### Results for crystals that contain germanium: band gap, bulk modulus and birefringence

Calculations with PBEsol in VASP yield the band gap, bulk modulus and birefringence of the 11 crystals that contain germanium in the table.

```json
[
  {"crystal": "TiSi4GeN8 (F-43m)", "band gap (eV)": 3.041, "bulk modulus (GPa)": 274, "birefringence, extraordinary less ordinary index": 0.0000},
  {"crystal": "HfPdGe (half-Heusler)", "band gap (eV)": 0.600, "bulk modulus (GPa)": 151, "birefringence, extraordinary less ordinary index": 0.0000},
  {"crystal": "Si4GePbN8 (F-43m)", "band gap (eV)": 1.888, "bulk modulus (GPa)": 247, "birefringence, extraordinary less ordinary index": 0.0000},
  {"crystal": "V4Co4Si3Ge (P-43m)", "band gap (eV)": 0.541, "bulk modulus (GPa)": 206, "birefringence, extraordinary less ordinary index": 0.0000},
  {"crystal": "Mg2GeO4 (I-42d)", "band gap (eV)": 3.256, "bulk modulus (GPa)": 73, "birefringence, extraordinary less ordinary index": -0.0147},
  {"crystal": "TiNiGe (half-Heusler)", "band gap (eV)": 0.647, "bulk modulus (GPa)": 160, "birefringence, extraordinary less ordinary index": 0.0000},
  {"crystal": "ZrGeO4 (P4/nbm)", "band gap (eV)": 3.575, "bulk modulus (GPa)": 234, "birefringence, extraordinary less ordinary index": 0.0073},
  {"crystal": "GeC (wurtzite)", "band gap (eV)": 2.274, "bulk modulus (GPa)": 186, "birefringence, extraordinary less ordinary index": 0.0602},
  {"crystal": "ScNbSiGeO8 (I-4m2)", "band gap (eV)": 3.133, "bulk modulus (GPa)": 214, "birefringence, extraordinary less ordinary index": 0.0762},
  {"crystal": "GeSnS4 (I-4)", "band gap (eV)": 2.000, "bulk modulus (GPa)": 17, "birefringence, extraordinary less ordinary index": 0.0773},
  {"crystal": "Ti4PdPt3Ge4 (P-43m)", "band gap (eV)": 0.872, "bulk modulus (GPa)": 163, "birefringence, extraordinary less ordinary index": 0.0000}
]
```

The values of bulk modulus and band gap in the table appear unrelated. Among the crystals, 4 contain silicon. Their mean bulk modulus is 235 GPa, that of the others 141 GPa.